For 8 crystals of space group P-6m2 that contain tellurium, the lattice parameter a, density and formation energy were calculated with rev-vdW-DF2, using CP2K. The values are given in the table below. The mean atomic mass is determined by the formula alone and does not come from the calculations.

| crystal | a (Å) | mean atomic mass (u) | density (g/cm³) | formation energy (eV/atom) |
|---|---|---|---|---|
| Ba3Te2Se | 4.79 | 124.4 | 4.99 | -1.8577 |
| Ca3Te2Se | 4.32 | 75.7 | 4.14 | -1.7724 |
| YNbTe2Se2 | 3.92 | 99.2 | 5.91 | -0.8035 |
| AlInTe2 | 4.23 | 99.3 | 4.78 | -0.3571 |
| WMo3Te6S2 | 3.50 | 108.5 | 7.38 | -0.3135 |
| ZnSnTeSe | 4.26 | 97.7 | 4.66 | -0.1978 |
| NbW3Te8 | 3.61 | 138.8 | 8.61 | -0.0683 |
| ReTeS | 3.37 | 115.3 | 8.91 | -0.0029 |

The largest lattice parameter a in the table is found for Ba3Te2Se (4.79 Å), the smallest for ReTeS (3.37 Å). A larger lattice parameter a tends to go with a lower density in this table.

Ba3Te2Se and ZnSnTeSe run against this tendency. Although Ba3Te2Se has the larger lattice parameter a (4.79 Å, compared with 4.26 Å for ZnSnTeSe), its density of 4.99 g/cm³ is higher than the 4.66 g/cm³ of ZnSnTeSe. Averaged over the 4 crystals that contain selenium, the lattice parameter a is 4.32 Å, and averaged over the others, 3.68 Å.